A computational survey of gap between filled and empty levels and maximum atomic spin moment in point defects in crystals that contain bismuth

For 7 point defects in crystals that contain bismuth, the gap between filled and empty levels and maximum atomic spin moment given below were computed with CP2K 2026.2 at the LDA level. Structural relaxation preceded the present calculations and was carried out with PBEsol.

| crystal | crystal structure | defect | gap between filled and empty levels (eV) | max. spin moment of an atom (μB) |
|---|---|---|---|---|
| Ge2BiSbTe5 | Cm | F interstitial, cell of 37 atoms | 0.00 | 0.19 |
| NaBiS2 | R-3m | Na-on-Bi antisite, cell of 28 atoms | 0.00 | 0.00 |
| LaFeBi2O6 | R3 | Mg-doped, cell of 40 atoms | 0.00 | 4.06 |
| ScGaBi2O6 | R3 | Pb-doped, cell of 40 atoms | 0.20 | 0.27 |
| AlBiO3 | R3c | Sn-doped, cell of 40 atoms | 0.25 | 0.53 |
| AlFeBi2O6 | R3 | Al-on-Bi antisite (site 2 of 2), cell of 40 atoms | 0.83 | 4.08 |
| ScFeBi2O6 | R3 | Al-doped, cell of 40 atoms | 1.00 | 4.08 |

The maximum atomic spin moment generally follows the gap between filled and empty levels, being larger in crystals whose gap between filled and empty levels is larger. This tendency is not without exceptions. Although Pb-doped ScGaBi2O6 has the larger gap between filled and empty levels (0.20 eV against 0.00 eV for Mg-doped LaFeBi2O6), its maximum atomic spin moment of 0.27 μB is smaller than that of Mg-doped LaFeBi2O6, 4.06 μB. For the 3 entries that contain iron, the mean gap between filled and empty levels amounts to 0.61 eV, as against 0.11 eV for the rest.